We run GPAW with PBEsol on 6 films that contain lead and report their calculated band gap, work function and mean nearest-neighbour distance in the table.

```
crystal         crystal structure    film  band gap (eV)  work function (eV)  mean nearest-neighbour distance (Å)
Si2Ge3Pb(010)                Imm2  12.2 Å            0.0               4.728                               2.4705
SiGe2Pb(11-20)                R3m   8.3 Å            0.0               4.602                               2.4890
RhPb(10-10)                P6/mmm  16.4 Å            0.0               4.168                               2.7433
PbS(11-20)              NiAs type   6.1 Å            0.0               4.389                               2.8531
SnPb5Se6(010)                C2/m  19.3 Å            0.0               4.182                               2.9252
CdPb(11-20)               WC type   8.5 Å            0.0               3.763                               3.0495
```

- Where the work function is larger, the mean nearest-neighbour distance is usually smaller.
- An exception is PbS(11-20), whose work function of 4.389 eV is larger than that of RhPb(10-10) (4.168 eV), while its mean nearest-neighbour distance, 2.8531 Å, is larger than that of RhPb(10-10), 2.7433 Å.
- At 3.0495 Å, the mean nearest-neighbour distance of CdPb(11-20) exceeds that of every other crystal here, and at 2.4705 Å, the mean nearest-neighbour distance of Si2Ge3Pb(010) falls below all the rest.